For 6 crystals of space group P3m1 that contain oxygen, the table gives the band gap, lattice parameter a and density that PBE+D3(BJ) calculations in Quantum ESPRESSO 7.5 yield.

```
crystal    band gap (eV)  a (Å)  density (g/cm³)
Ba2SeO             1.935   4.55            4.349
LaLuO3             4.239   3.73            8.415
Zn3Cu3S5O          0.000   3.71            4.502
BaGeCO             0.460   3.53            5.584
GePbCO             0.000   3.32            7.954
GeSnCO             0.000   3.24            6.152
```

- Of all entries, Ba2SeO has the largest lattice parameter a, at 4.55 Å, and GeSnCO the smallest lattice parameter a, at 3.24 Å.
- As a rule, the band gap is larger where the lattice parameter a is larger.
- Compare Ba2SeO with LaLuO3: the lattice parameter a is 4.55 Å for Ba2SeO and 3.73 Å for LaLuO3, while the band gap is 1.935 eV and 4.239 eV. So the crystal with the larger lattice parameter a here has the smaller band gap.
- The 3 crystals that contain germanium have a mean lattice parameter a of 3.36 Å, the others a mean of 4.00 Å.
- Although the lattice parameter a of LaLuO3 (3.73 Å) almost equals that of Zn3Cu3S5O (3.71 Å), their band gaps differ clearly: 4.239 eV against 0.000 eV.